## Table of minimum optical phonon frequency, maximum zone-centre phonon frequency without LO shift and mean nearest-neighbour distance for crystals of three elements

Each row gives one of 8 crystals of three elements, with the minimum optical phonon frequency, maximum zone-centre phonon frequency without LO shift and mean nearest-neighbour distance calculated with SevenNet-0 in SevenNet.

```
crystal      structure  min. optical phonon at Γ (cm⁻¹)  max. phonon at Γ, no LO shift (cm⁻¹)  mean nearest-neighbour distance (Å)
HgPbO3            Cmcm                           -85.56                                 474.6                                2.236
LiNi6P4          P-6m2                            97.71                                 367.1                                2.293
Sc3C2Br          P-3m1                            62.94                                 554.3                                2.382
Fe3Co2Pd         P-3m1                            70.41                                 274.6                                2.415
Al2NiCu             Cm                           111.70                                 320.7                                2.477
In2Ni3Ag          I4mm                            57.48                                 207.8                                2.550
NbW4Mo2             Cm                            47.67                                 185.0                                2.728
AlInHg    half-Heusler                            97.06                                 115.1                                2.922
```

The largest mean nearest-neighbour distance is found for AlInHg and the smallest for HgPbO3, with 2.922 Å and 2.236 Å. Crystals with a larger mean nearest-neighbour distance tend to have a lower maximum zone-centre phonon frequency without LO shift, though not in every case. Compared with HgPbO3, Sc3C2Br has the larger mean nearest-neighbour distance (2.382 Å against 2.236 Å) and still the higher maximum zone-centre phonon frequency without LO shift (554.3 cm⁻¹ against 474.6 cm⁻¹). In the table of phonon frequencies, a negative value denotes an imaginary frequency. Such a mode shows that the structure is not stable in this form.